The table below lists the Young's modulus and mean nearest-neighbour distance of 7 crystals that contain mercury, calculated with Stillinger-Weber in LAMMPS 22 Jul 2025. The mean atomic mass listed in the table follows from the composition and requires no calculation.

```json
[
  {"crystal": "Zn7HgS8", "structure": "Pm", "mean atomic mass (u)": 57.17, "Young's modulus (GPa)": 67.51, "mean nearest-neighbour distance (Å)": 2.35},
  {"crystal": "ZnCdHg2S4", "structure": "P-42m", "mean atomic mass (u)": 88.40, "Young's modulus (GPa)": 72.80, "mean nearest-neighbour distance (Å)": 2.44},
  {"crystal": "Zn2Cd2HgSe4S", "structure": "Cm", "mean atomic mass (u)": 90.41, "Young's modulus (GPa)": 77.17, "mean nearest-neighbour distance (Å)": 2.49},
  {"crystal": "Zn2Hg4Te3SeS2", "structure": "Pm", "mean atomic mass (u)": 121.58, "Young's modulus (GPa)": 50.92, "mean nearest-neighbour distance (Å)": 2.55},
  {"crystal": "Hg5Se2S3", "structure": "Cm", "mean atomic mass (u)": 125.71, "Young's modulus (GPa)": 58.58, "mean nearest-neighbour distance (Å)": 2.56},
  {"crystal": "CdHg5Se6", "structure": "P31m", "mean atomic mass (u)": 132.43, "Young's modulus (GPa)": 54.60, "mean nearest-neighbour distance (Å)": 2.63},
  {"crystal": "Cd2Hg6Te6SeS", "structure": "R3m", "mean atomic mass (u)": 144.06, "Young's modulus (GPa)": 45.84, "mean nearest-neighbour distance (Å)": 2.68}
]
```

Sorting the crystals by mean atomic mass or by mean nearest-neighbour distance gives the identical sequence.